We ran PET-MAD-S 1.6 calculations in UPET on 10 crystals of the Cu3Au type, and the table shows the resulting lattice parameter a, maximum zone-centre phonon frequency without LO shift and minimum optical phonon frequency.

```
crystal  a (Å)  max. phonon at Γ, no LO shift (cm⁻¹)  min. optical phonon at Γ (cm⁻¹)
LiGa3    4.028                                315.42                               75
ScAl3    4.098                                335.68                              223
CaIn3    4.676                                181.03                               70
Au3Pt    4.093                                145.91                               88
HfIr3    3.945                                176.73                              115
InSn3    4.754                                 87.05                              -54
TaIr3    3.903                                169.28                              134
NaIn3    4.649                                184.88                               65
NbIr3    3.901                                174.55                              126
LiIn3    4.502                                240.87                               60
```

The lattice parameter a and the minimum optical phonon frequency broadly move in opposite directions here, with a larger lattice parameter a typically paired with a lower minimum optical phonon frequency. One exception to this is ScAl3, which has a larger lattice parameter a than HfIr3 (4.098 Å against 3.945 Å), yet its minimum optical phonon frequency of 223 cm⁻¹ is higher than the 115 cm⁻¹ of HfIr3.

Of all the crystals in the table, InSn3 has the largest lattice parameter a at 4.754 Å, while NbIr3 has the smallest at 3.901 Å. ScAl3 and Au3Pt match closely in lattice parameter a (4.098 Å versus 4.093 Å) but are well apart in minimum optical phonon frequency, where ScAl3 has 223 cm⁻¹ and Au3Pt has 88 cm⁻¹. Imaginary phonon frequencies appear in the table as negative numbers, and wherever one of them turns up, the structure is not stable in this form.